### Table of densities of states near the Fermi level for crystals that contain silicon

Calculations with PBEsol in FLEUR MaX-R8.1 gave the densities of states near the Fermi level of 11 crystals that contain silicon. The table shows the results. The column for mean atomic mass does not come from the calculations. It is taken from the formula. Not all of these crystals may be possible to make. The calculations do not settle this, and some exist only on paper.

| crystal | structure | mean atomic mass (u) | DOS within 0.2 eV of the Fermi level (states/eV per atom) |
|---|---|---|---|
| PtIrSi2 | Pmn2_1 | 111 | 0.13 |
| Ni2PdPt3Si3 | Amm2 | 99 | 0.23 |
| Pd6Si2Ge | P-6 | 85 | 0.23 |
| Ag6SiSb | Pmm2 | 100 | 0.25 |
| NiPdSiGe | Pm | 66 | 0.30 |
| YAl2Si2 | P-3m1 | 40 | 0.33 |
| NiPtSi4 | R-3m | 61 | 0.33 |
| ZrSiN2 | P4/mmm | 37 | 0.42 |
| CoRuSi2 | P4/mmm | 54 | 0.46 |
| Ni3PtSiGe | P3m1 | 79 | 0.55 |
| CaHfNi4Si4 | C2/m | 57 | 0.62 |

The lowest density of states near the Fermi level belongs to PtIrSi2 (0.13 states/eV per atom). The highest belongs to CaHfNi4Si4 (0.62 states/eV per atom). In most cases, a higher density of states near the Fermi level comes with a lower mean atomic mass. Ni3PtSiGe and YAl2Si2 go against this trend. Ni3PtSiGe has the higher density of states near the Fermi level of the two, 0.55 states/eV per atom against 0.33 states/eV per atom. Yet its mean atomic mass is higher: 79 u against 40 u. The 3 crystals that contain palladium have a mean density of states near the Fermi level of 0.25 states/eV per atom. The others have a mean of 0.39 states/eV per atom.